Below you'll find defect formation energy and density of states near the Fermi level for 14 point defects in crystals that contain aluminium. These are calculated values. I used the unnamed code with PBEsol.

| crystal | crystal structure | defect | defect formation energy (eV) | DOS within 0.4 eV of the Fermi level (states/eV per atom) |
|---|---|---|---|---|
| ZrAl3 | I4/mmm | Zr vacancy, cell of 39 atoms | 0.796 | 0.29 |
| Al10WMo | P312 | Al vacancy (site 4 of 5), cell of 35 atoms | 2.039 | 0.29 |
| Al2CuAg | Pmmm | Ag vacancy, cell of 31 atoms | 0.289 | 0.31 |
| ThLuAl6 | P-6m2 | C interstitial, cell of 25 atoms | 1.125 | 0.43 |
| TiAlNi2 | Heusler | Ni vacancy, cell of 31 atoms | 1.391 | 0.78 |
| Al2Cu | Cmcm | Cu vacancy, cell of 35 atoms | 0.654 | 0.34 |
| Zr6Al2Fe | P-62m | Al-on-Zr antisite (14-fold site), cell of 27 atoms | −0.310 | 1.00 |
| Al | fcc | N interstitial, cell of 37 atoms | −0.976 | 0.40 |
| Al6Cu5Rh | Pmmm | Rh-on-Cu antisite (next to 8 Al and 6 Cu), cell of 24 atoms | −2.030 | 0.25 |
| ThAl2 | P6/mmm | Al vacancy, cell of 35 atoms | 2.026 | 0.48 |
| TiAl2NiCu4 | Pmmm | Ni-on-Al antisite (next to 2 Al, 8 Cu and 2 Ti), cell of 32 atoms | −0.062 | 0.62 |
| Ti3Al8W | Amm2 | Al-on-Ti antisite (site 3 of 3), cell of 36 atoms | 1.458 | 0.52 |
| AlFe3 | Cu3Au type | Al vacancy, cell of 31 atoms | 2.651 | 0.79 |
| AlNi | CsCl type | B interstitial, cell of 33 atoms | 3.023 | 0.40 |

The highest defect formation energy in the table belongs to the B interstitial in AlNi (3.023 eV). The lowest belongs to the Rh-on-Cu antisite in Al6Cu5Rh (−2.030 eV). Sorting by density of states near the Fermi level doesn't put the defect formation energies in any clear order. I split the table. The 4 crystals that contain copper average −0.287 eV in defect formation energy. The remaining ones average 1.322 eV.